### Calculated band gaps of crystals of space group I-42d

Using FLEUR MaX-R8.1 with LDA, we computed band gaps for 14 crystals of space group I-42d. The values follow. These calculations use structures relaxed with PBEsol. Unlike the other columns, the mean atomic mass follows from the formula alone. With LDA, calculated band gaps are usually smaller than measured.

| crystal | band gap (eV) | mean atomic mass (u) |
|---|---|---|
| SnTe2 | 0.000 | 124.6 |
| GeSnSb2 | 0.000 | 108.7 |
| LiInTe2 | 1.368 | 94.2 |
| LiGaTe2 | 1.633 | 83.0 |
| AlAgSe2 | 0.953 | 73.2 |
| ZnGeAs2 | 0.000 | 72.0 |
| GeS2 | 2.222 | 45.6 |
| AgPN2 | 1.984 | 41.7 |
| Si2GeC | 0.416 | 35.2 |
| CuBS2 | 1.623 | 34.6 |
| SiS2 | 2.823 | 30.7 |
| SiO2 | 5.586 | 20.0 |
| LiPN2 | 3.584 | 16.5 |
| BeSiN2 | 3.459 | 16.3 |

Broadly, a crystal with a higher mean atomic mass has a smaller band gap. An exception: LiGaTe2 has the higher mean atomic mass (83.0 u against 35.2 u for Si2GeC) but a larger band gap (1.633 eV against 0.416 eV). Crystals that contain silicon (4 in all) average 3.071 eV in band gap, against 1.337 eV for the remaining ones.